Here we compare density and volume per atom for 9 crystals of space group Cm. The values come from calculations with rev-vdW-DF2, run in CP2K.

| crystal | density (g/cm³) | volume per atom (Å³) |
|---|---|---|
| WMoTe2S2 | 7.3 | 22.7 |
| In3Cu5O4 | 6.1 | 16.4 |
| Ti2W2SeS7 | 5.6 | 18.8 |
| In2B2PN3 | 5.4 | 12.5 |
| Zr4Te5S3 | 5.4 | 28.3 |
| InB3P2N2 | 4.3 | 11.4 |
| Si6GeSn2C3 | 4.0 | 17.8 |
| GaB3P2N2 | 3.8 | 10.4 |
| AlB3P2N2 | 3.0 | 10.2 |

Density and volume per atom tend to move together. Where the density is higher, the volume per atom is mostly larger. Not every crystal fits. In3Cu5O4 has a higher density than Zr4Te5S3 (6.1 g/cm³ against 5.4 g/cm³), but a smaller volume per atom (16.4 Å³ against 28.3 Å³). The density of a crystal follows from two numbers. One is the mean atomic mass in u. The other is the volume per atom in Å³. Their ratio, times 1.6605, is the density in g/cm³. The largest volume per atom belongs to Zr4Te5S3 (28.3 Å³). The smallest volume per atom belongs to AlB3P2N2 (10.2 Å³).